Crystals of space group R-3m: maximum zone-centre phonon frequency without LO shift, mean nearest-neighbour distance, Young's modulus and formation energy

Below are maximum zone-centre phonon frequency without LO shift, mean nearest-neighbour distance, Young's modulus and formation energy of 10 crystals of space group R-3m, all computed with PET-MAD-S 1.6 in UPET 0.3.1.

```
crystal     max. phonon at Γ, no LO shift (cm⁻¹)  mean nearest-neighbour distance (Å)  Young's modulus (GPa)  formation energy (eV/atom)
Ti6NbN7                                    565.2                               2.1229                    367                       -1.87
Zr5C2N3                                    563.8                               2.3069                    371                       -1.67
Hf5C2N3                                    604.8                               2.2724                    375                       -1.66
Ti5C2N3                                    638.1                               2.1287                    421                       -1.66
HfNb3N4                                    505.5                               2.2140                    240                       -1.34
Zr5Al2C3                                   609.9                               2.4423                    235                       -0.84
InAgCl2                                    177.3                               2.8828                     14                       -0.76
Ta2AlC                                     639.6                               2.3465                    253                       -0.57
Sr2InCdHg4                                 125.1                               3.2224                     22                       -0.44
GaPd3Pb2                                   216.4                               2.7504                     59                       -0.32
```

- By and large, the crystals with the higher Young's modulus are also those with the higher maximum zone-centre phonon frequency without LO shift.
- Zr5C2N3 and Zr5Al2C3 break the pattern. The Young's modulus of Zr5C2N3 is higher (371 GPa against 235 GPa), but its maximum zone-centre phonon frequency without LO shift is lower (563.8 cm⁻¹ against 609.9 cm⁻¹).
- The tendency also fails for Hf5C2N3 and Ta2AlC. Although the Young's modulus of Hf5C2N3 is higher (375 GPa against 253 GPa), its maximum zone-centre phonon frequency without LO shift is lower (604.8 cm⁻¹ against 639.6 cm⁻¹).
- The maximum zone-centre phonon frequency without LO shift is highest for Ta2AlC, at 639.6 cm⁻¹, and lowest for Sr2InCdHg4, at 125.1 cm⁻¹.
- In the series Ti5C2N3 638.1 cm⁻¹, Zr5C2N3 563.8 cm⁻¹, Hf5C2N3 604.8 cm⁻¹, one element moves down its group, but the maximum zone-centre phonon frequency without LO shift neither rises nor falls all the way.